A table of work function and density of states near the Fermi level for films that contain carbon

The table below lists the work function and density of states near the Fermi level of 7 films that contain carbon. All values were calculated with r2SCAN in the unnamed code. All structures had been relaxed beforehand, using PBE.

```
crystal           crystal structure                    film  work function (eV)  DOS within 0.2 eV of the Fermi level (states/eV per atom)
Si3GeC2(100)                  I-4m2                   8.2 Å               4.572                                                       0.18
Si3GeSnC3(11-20)               P3m1                   8.4 Å               4.814                                                       0.20
Si5C3(11-20)                    R3m                   4.8 Å               4.784                                                       0.24
NbSiC2(11-20)                  P3m1                   8.0 Å               4.206                                                       0.27
Nb2V2CN3(010)                    Cm                   6.1 Å               3.761                                                       0.51
Mo5P4C(10-10)                     –  14 Å, C at the surface               4.248                                                       0.53
Zr2SnC(11-20)              P6_3/mmc                   5.1 Å               3.271                                                       0.55
```

Broadly speaking, the work function decreases as the density of states near the Fermi level increases in this set, so that a higher density of states near the Fermi level generally means a smaller work function. Not every crystal fits this picture. For Si3GeSnC3(11-20) the density of states near the Fermi level is 0.20 states/eV per atom, which is higher than the 0.18 states/eV per atom of Si3GeC2(100), but for Si3GeC2(100) the work function is 4.572 eV, and that of Si3GeSnC3(11-20), 4.814 eV, is larger. The 4 crystals that contain silicon have a mean density of states near the Fermi level of 0.22 states/eV per atom, while the others have a mean of 0.53 states/eV per atom.